# Values of elastic constant C33 and longitudinal speed of sound obtained for crystals that contain germanium

Using UPET with PET-OMat-S, the elastic constant C33 and longitudinal speed of sound were computed for 10 crystals that contain germanium. The table below summarises the results.

```
crystal,structure,C33 (GPa),longitudinal speed of sound (km/s)
AlCo2Ge2,P-3m1,326.75,5.7
Fe3Co4Ni2Ge3,P-3m1,281.63,4.8
CoPtGe,half-Heusler,253.81,4.4
VCuGe2O6,R3,253.12,6.9
PdPtGe,I-4m2,172.24,4.1
CdCuGe2P4,I-4,94.03,5.1
Zn2GeSnAs4,I-4,84.94,4.4
PtGeTeS,R3m,78.64,3.5
HfGe2Sn,P-4m2,72.28,3.2
WGe3Pb3O12,R3,57.76,2.6
```

The highest elastic constant C33 in the table was that of AlCo2Ge2 (326.75 GPa), and the lowest was that of WGe3Pb3O12 (57.76 GPa). Crystals with a higher longitudinal speed of sound tended to have a higher elastic constant C33 as well. One exception was CdCuGe2P4, whose longitudinal speed of sound of 5.1 km/s was higher than the 4.4 km/s of CoPtGe, while its elastic constant C33, 94.03 GPa, was lower than that of CoPtGe, 253.81 GPa.